The table lists the maximum gap near the Fermi level and maximum atomic spin moment of 11 point defects in crystals that contain nitrogen, which we calculate with HSEsol in the unnamed plane-wave code. The structures come from a prior relaxation with r2SCAN.

| crystal | crystal structure | defect | max. gap near the Fermi level (eV) | max. spin moment of an atom (μB) |
|---|---|---|---|---|
| Si5GeN8 | I-4 | 10% In | 3.82 | 0.10 |
| Th2BrN2Cl | P2_1/m | S-doped, cell of 24 atoms | 2.72 | 0.55 |
| Al5In3N8 | Pm | Ti-doped, cell of 32 atoms | 2.28 | 0.66 |
| Si3N4 | P6_3/m | Si vacancy, cell of 41 atoms | 3.63 | 0.68 |
| AlGa7N8 | Cm | Si-doped, cell of 48 atoms | 1.17 | 0.17 |
| Li2PNO2 | Cmc2_1 | N interstitial, cell of 49 atoms | 3.59 | 0.21 |
| BeSiN2 | Pna2_1 | Bi-doped, cell of 64 atoms | 2.61 | 0.20 |
| YScInN3 | I4mm | Si-doped, cell of 30 atoms | 0.56 | 0.29 |
| Sc2GaIn2N5 | Cm | N interstitial, cell of 31 atoms | 1.59 | 0.20 |
| Y2ScInN4 | Cm | 25% Ba | 1.18 | 0.43 |
| SiGeSnN4 | P2_1/m | 25% B | 1.92 | 0.40 |

The maximum atomic spin moment does not follow the maximum gap near the Fermi level in any clear way here. The table places the Si vacancy in Si3N4 at the top in maximum atomic spin moment, with 0.68 μB, and Si5GeN8 with 10% In at the bottom, with 0.10 μB.